Calculated values (PBE, Quantum ESPRESSO) of the band gap, electron affinity and ionisation energy for 12 films that contain oxygen follow.

```
crystal        crystal structure    film  band gap (eV)  electron affinity (eV)  ionisation energy (eV)
YTaO4(100)                 I-4m2   6.0 Å          1.753                     3.8                   5.575
SiGeO4(010)             P2_12_12   7.0 Å          2.741                     4.4                   7.160
MgO(110)               rock salt  10.5 Å          2.048                     2.6                   4.647
HfTiO4(010)               P2_1/c   9.5 Å          2.977                     4.6                   7.555
ZrHfO4(001)                 P2_1  15.9 Å          2.715                     1.6                   4.327
CO2(001)                P4_12_12  12.7 Å          5.622                     3.5                   9.152
CaWO4(001)                I4_1/a  11.5 Å          3.972                     3.6                   7.605
HfGeO4(001)               I4_1/a   7.9 Å          3.414                     4.1                   7.523
LaLuO3(010)               P2_1/m   3.8 Å          3.168                     1.6                   4.726
Rb2O(10-11)                 R-3m   7.3 Å          0.371                     1.5                   1.837
ZrO2(010)                 P2_1/c   5.2 Å          2.139                     1.7                   3.850
CaLaAlO4(100)               I4mm   3.7 Å          3.043                     1.6                   4.644
```

The largest electron affinity in the table belongs to HfTiO4(010) (4.6 eV), the smallest to Rb2O(10-11) (1.5 eV). Electron affinity and ionisation energy tend to rise together in this table. An exception: SiGeO4(010), with electron affinity 4.4 eV, has an ionisation energy of 7.160 eV, while CO2(001), with electron affinity 3.5 eV, has 9.152 eV. So SiGeO4(010) has the larger electron affinity, but its ionisation energy is lower. The trend fails for HfGeO4(001) and CaWO4(001) as well: although HfGeO4(001) has the larger electron affinity of the two (4.1 eV, compared with 3.6 eV for CaWO4(001)), its ionisation energy of 7.523 eV is lower than the 7.605 eV of CaWO4(001).